The table below lists formation energy, mean nearest-neighbour distance, elastic constant C33 and Debye temperature for 18 crystals that contain gallium. These are calculated values, obtained with MACE-MPA-0 using MACE.

```
crystal,formation energy (eV/atom),mean nearest-neighbour distance (Å),C33 (GPa),elastic Debye temperature (K)
GaB2PN2 (I-4m2),-0.33,1.76,260,713.4
AlGa5N6 (R3),-0.69,1.94,352,629.8
LaYGa2O6 (P4/mmm),-2.68,2.10,318,551.6
MgGa4CdO8 (R3m),-2.00,1.97,253,466.5
Ga3BP2N2 (P-4m2),-0.24,2.01,161,460.0
RbHf2GaO6 (P4/mmm),-2.81,2.08,324,449.1
Al4GaAs3P2 (I-4m2),-0.50,2.43,113,393.2
GaPO4 (I-4),-2.31,1.60,53,350.5
Ga2AsP (R3m),-0.39,2.41,140,349.3
GaInP2 (P4/mmm),0.02,2.67,169,348.4
Al2Ga3As2N3 (R3m),-0.37,2.08,190,339.7
AlGa3In4P8 (P3m1),-0.33,2.44,134,334.3
GaIn3S6 (R3),-0.50,2.51,114,257.2
GaIn2As2P (I-4m2),-0.27,2.55,79,254.2
NaSrGa6 (P4/mmm),-0.13,3.02,51,225.4
AlGaInSb3 (P3m1),-0.14,2.71,88,220.0
AlGaIn2Se6 (P-6m2),-0.49,2.60,98,184.3
GaIn3Pt2 (P-4m2),-0.50,2.75,110,176.9
```

- Crystals with a higher elastic constant C33 tend to have a higher Debye temperature as well, though this is a tendency rather than a strict rule.
- The trend does not hold everywhere. GaIn3S6 has a higher elastic constant C33 than GaPO4 (114 GPa vs. 53 GPa), and still its Debye temperature (257.2 K) is lower than that of GaPO4 (350.5 K).
- Likewise, Al2Ga3As2N3 has a higher elastic constant C33 than Al4GaAs3P2 (190 GPa and 113 GPa), while the Debye temperature of Al2Ga3As2N3, 339.7 K, is lower than the 393.2 K found for Al4GaAs3P2.
- Averaged over the 4 entries that contain nitrogen, the elastic constant C33 is 241 GPa, compared with 146 GPa for the remaining ones.
- Looking at the elastic constant C33, the range runs from 51 GPa for NaSrGa6 up to 352 GPa for AlGa5N6.